For 14 crystals that contain lanthanum, the volume per atom and density were calculated with PBE, using VASP, and are listed below. The mean atomic mass requires no calculation. It is fixed by the formula.

| crystal | structure | mean atomic mass (u) | volume per atom (Å³) | density (g/cm³) |
|---|---|---|---|---|
| CsLa4 | Cmmm | 137.71 | 41.6 | 5.50 |
| La3AlN4 | Pm | 62.47 | 18.8 | 5.52 |
| La3N2 | P4/mmm | 88.95 | 27.8 | 5.31 |
| La2S | antifluorite | 103.29 | 28.4 | 6.04 |
| La3N | P4mm | 107.68 | 33.0 | 5.42 |
| La2O3 | C2/m | 65.16 | 17.0 | 6.38 |
| NaLa | WC type | 80.95 | 36.5 | 3.68 |
| La2TiF | P4/mmm | 86.17 | 23.6 | 6.06 |
| LaRuPO | P4/nmm | 71.74 | 17.5 | 6.80 |
| La3N2 | Pm-3m | 88.95 | 23.2 | 6.37 |
| LaBe2 | I4_1/amd | 52.31 | 19.4 | 4.49 |
| LaTe4 | Im-3m | 129.86 | 38.9 | 5.54 |
| La4TaO | F-43m | 125.43 | 28.3 | 7.35 |
| La3MgTe2 | P6mm | 116.04 | 54.9 | 3.51 |

The volume per atom is largest for La3MgTe2, at 54.9 Å³, and smallest for La2O3, at 17.0 Å³. Ordering the crystals by volume per atom shows that the mean atomic mass is generally higher where the volume per atom is larger. Compared with La4TaO, NaLa has a larger volume per atom (36.5 Å³ against 28.3 Å³) but a mean atomic mass that is lower (80.95 u against 125.43 u). This pair runs against the tendency. Splitting the table gives 3 crystals that contain oxygen, with a mean volume per atom of 20.9 Å³. The other crystals average 31.5 Å³.